Below are 7 point defects in crystals that contain oxygen with their change in volume per atom, distance to the site's neighbours and substitution energy, as calculated using SevenNet 0.13.0 with SevenNet-l3i5.

| crystal | crystal structure | defect | change in volume (%) | mean distance to neighbours (Å) | substitution energy (eV) |
|---|---|---|---|---|---|
| CdO | rock salt | Br-doped, cell of 32 atoms | 4.447 | 2.65 | 2.76 |
| Sr2ZrHfO6 | I4/m | Cl-doped, cell of 40 atoms | 2.748 | 2.48 | 3.94 |
| SrTiO3 | I4/mcm | Ce-doped, cell of 40 atoms | −0.220 | 2.73 | −0.55 |
| LaCuSeO | P4/nmm | Pb-doped, cell of 32 atoms | 2.208 | 2.47 | 5.42 |
| Ca2SiCO6 | R32 | Lu-doped, cell of 40 atoms | −1.400 | 2.25 | −1.84 |
| Mg3AlGaO6 | R3m | Cl-doped, cell of 44 atoms | 3.999 | 2.12 | 6.36 |
| HfPbO3 | Pbam | Al-doped, cell of 40 atoms | −2.149 | 1.84 | −1.49 |

By and large, change in volume per atom increases along with substitution energy across these crystals. One exception: Pb-doped LaCuSeO has the higher substitution energy (5.42 eV against 2.76 eV for Br-doped CdO), yet its change in volume per atom (2.208 %) is smaller than that of Br-doped CdO (4.447 %). The highest substitution energy in the table belongs to Cl-doped Mg3AlGaO6 (6.36 eV), the lowest to Lu-doped Ca2SiCO6 (−1.84 eV).